The table below lists the density of states near the Fermi level and work function of 14 films with (11-20) faces, as they were calculated with PBE in CP2K. The crystal structures had been relaxed beforehand with PBEsol.

```
crystal,crystal structure,film,DOS within 0.2 eV of the Fermi level (states/eV per atom),work function (eV)
TiAl3Cu(11-20),P3m1,6.2 Å,0.77,4.29
CoPdO2(11-20),R-3m,5.6 Å,0.68,4.53
Ta2Nb2C3(11-20),R3m,7.8 Å,0.65,3.86
Al4CuRu(11-20),R-3m,6.1 Å,0.63,4.48
PtTe2(11-20),CdI2 type,8.1 Å,0.63,4.42
TaNbCN(11-20),R3m,4.7 Å,0.60,4.21
TaC(11-20),WC type,4.5 Å,0.53,4.17
CoPtO2(11-20),R-3m,8.4 Å,0.52,4.57
Al3NiCu(11-20),P3m1,4.1 Å,0.48,4.55
CaGe2(11-20),P6_3mc,6.0 Å,0.42,3.48
TaInSe2(11-20),P-6m2,10.2 Å,0.36,4.26
MoGeC2(11-20),P3m1,6.4 Å,0.31,4.67
ZrTaC2(11-20),R-3m,8.0 Å,0.29,3.61
NbSiC2(11-20),P6_3mc,4.8 Å,0.23,4.04
```

The largest work function in the table was that of MoGeC2(11-20), 4.67 eV, and the smallest was that of CaGe2(11-20), 3.48 eV. The density of states near the Fermi level and the work function did not show any clear connection here.